## Screening crystals of three elements by bulk modulus, Poisson's ratio, transverse speed of sound and Young's modulus

The bulk modulus, Poisson's ratio, transverse speed of sound and Young's modulus shown below for 14 crystals of three elements were calculated with PBEsol, with every run done in the unnamed code.

```
crystal   structure  bulk modulus (GPa)  Poisson's ratio  transverse speed of sound (km/s)  Young's modulus (GPa)
Cu2PtW       P4/mmm              227.05           0.4250                              1.52                  102.1
HfMoO5       Pmc2_1               23.13           0.2641                              1.64                   32.7
CaHgO2         R-3m               75.04           0.3868                              1.66                   51.0
BaCd2As2      P-3m1               51.53           0.2641                              2.13                   73.0
TaNiGe       P6_3mc              187.78           0.2869                              2.76                  240.1
Al2SbAs        Pmm2               61.75           0.2720                              2.87                   84.5
TiMnRh2     Heusler              207.12           0.3241                              3.00                  218.7
Hf2AlC         R-3m              138.92           0.2209                              3.07                  232.6
ZnCr2O4    I4_1/amd              195.58           0.3511                              3.43                  174.7
TaMoC2         Pmm2              338.28           0.2678                              3.99                  471.3
VSnO4       P-42_1m              216.42           0.2986                              4.12                  261.5
ScAl3N4       P-43m              183.05           0.3099                              4.90                  208.8
Y3Sc4N7        R-3m              190.71           0.2024                              5.23                  340.6
AlB2N3       Cmc2_1              291.53           0.2067                              7.81                  513.1
```

There is a general trend for the transverse speed of sound and the Young's modulus to rise together, although it does not hold for every crystal. The trend has exceptions. ZnCr2O4 has a higher transverse speed of sound than TaNiGe (3.43 km/s against 2.76 km/s), yet its Young's modulus, 174.7 GPa, is lower than that of TaNiGe, 240.1 GPa. The highest Young's modulus in the table, 513.1 GPa, is found for AlB2N3. At the other end, HfMoO5 has the lowest Young's modulus, 32.7 GPa. For the other crystals the mean Young's modulus is 176.6 GPa, whereas the 3 crystals that contain nitrogen average 354.2 GPa.